## Crystals of space group R3m: formation energy and volume per atom from calculation

VASP calculations at the PBE level supplied the formation energy and volume per atom of the 9 crystals of space group R3m collected here. Mean atomic masses are fixed by the formula alone and are not outputs of the calculations.

```
crystal      formation energy (eV/atom)  mean atomic mass (u)  volume per atom (Å³)
CdPb4Te4Se                      −0.4056                153.06                 32.92
GaIn3As4                        −0.2485                 89.23                 28.20
Cd5Se2S3                        −0.6212                 81.62                 27.62
Sn2Pb5Se2S5                     −0.5102                113.69                 27.31
Al2In3As3P2                     −0.3228                 68.51                 25.84
Ga4BAs5                         −0.1544                 66.43                 22.08
Zn4CdSeS4                       −0.7195                 58.11                 21.91
Ti2InNi2P                       −0.5322                 59.82                 15.72
TaNb3CO3                        −1.2609                 64.96                 11.43
```

Of all the crystals listed, CdPb4Te4Se has the largest volume per atom (32.92 Å³) and TaNb3CO3 the smallest volume per atom (11.43 Å³). In most rows, volume per atom and mean atomic mass move together: a larger volume per atom usually comes with a higher mean atomic mass. Zn4CdSeS4 and TaNb3CO3 do not fit the pattern. The volume per atom of Zn4CdSeS4, 21.91 Å³, is larger than that of TaNb3CO3, 11.43 Å³, but its mean atomic mass is lower: 58.11 u versus 64.96 u. Averaged over the 4 crystals that contain selenium, the volume per atom comes to 27.44 Å³. For the others it is 20.65 Å³.